# The estimated Vickers hardness, density and Debye temperature of crystals that contain tin

For this exercise, the estimated Vickers hardness, density and Debye temperature of 7 crystals that contain tin were calculated with PET-OMAD-S, using UPET, and collected in the table below. The mean atomic mass needed no calculation of the kind described above, since it followed from the formula alone.

```
crystal     structure  mean atomic mass (u)  estimated Vickers hardness (GPa)  density (g/cm³)  elastic Debye temperature (K)
Si9Ge2Sn           Cm                 43.06                               6.5             3.33                         428.61
Si2Ge3Sn3        Pmm2                 78.77                               4.0             5.00                         258.45
Ge3Sn3N8           C2                 49.01                               7.6             6.27                         396.91
SiGe3Sn2N8         Cm                 42.53                              21.3             6.57                         691.42
Si4Ge2SnC3         Cm                 41.23                              11.4             4.54                         546.32
Si3GeSn2         Imm2                 65.72                               4.7             4.39                         303.68
Si3Ge3SnC          Cm                 54.11                               7.7             4.65                         407.52
```

The table showed a tendency for the Debye temperature to be lower in crystals whose mean atomic mass was higher. One exception was SiGe3Sn2N8. Its mean atomic mass of 42.53 u was higher than the 41.23 u of Si4Ge2SnC3, but its Debye temperature of 691.42 K was higher than the 546.32 K of Si4Ge2SnC3.

Whether all of these crystals can actually be made was not settled by the calculations, and some of them exist only on paper.